**Calculated values of substitution energy and maximum gap near the Fermi level, oxygen-doped crystals**

Below are the substitution energy and maximum gap near the Fermi level of 7 oxygen-doped crystals. All values come from PBEsol calculations run in GPAW 26.7.0.

| crystal | crystal structure | defect | substitution energy (eV) | max. gap near the Fermi level (eV) |
|---|---|---|---|---|
| CaF2 | fluorite | O-doped, cell of 24 atoms | 4.60 | 5.97 |
| MgF2 | rutile | O-doped, cell of 24 atoms | 4.04 | 4.80 |
| NaF | rock salt | O-doped, cell of 32 atoms | 4.64 | 4.65 |
| Ba2BrClF2 | P4mm | O-doped, cell of 24 atoms | 2.91 | 3.36 |
| Si3Ge3N8 | C2 | O-doped, cell of 28 atoms | -0.62 | 1.24 |
| InAlN2 | R3m | O-doped, cell of 28 atoms | -2.08 | 0.72 |
| VF2 | P4_2/mnm | O-doped, +0.5% biaxial strain in the (001) plane, cell of 24 atoms | -0.63 | 0.41 |

O-doped NaF shows the highest substitution energy in the table (4.64 eV). The lowest substitution energy belongs to O-doped InAlN2 (-2.08 eV). Crystals with a higher substitution energy tend to have a larger maximum gap near the Fermi level as well, though not without exception. The tendency does not hold for O-doped NaF and O-doped CaF2. Although O-doped NaF has a higher substitution energy (4.64 eV against 4.60 eV), its maximum gap near the Fermi level is smaller (4.65 eV against 5.97 eV). Only neutral defects are considered, and atoms are exchanged with the pure elements in the energies given.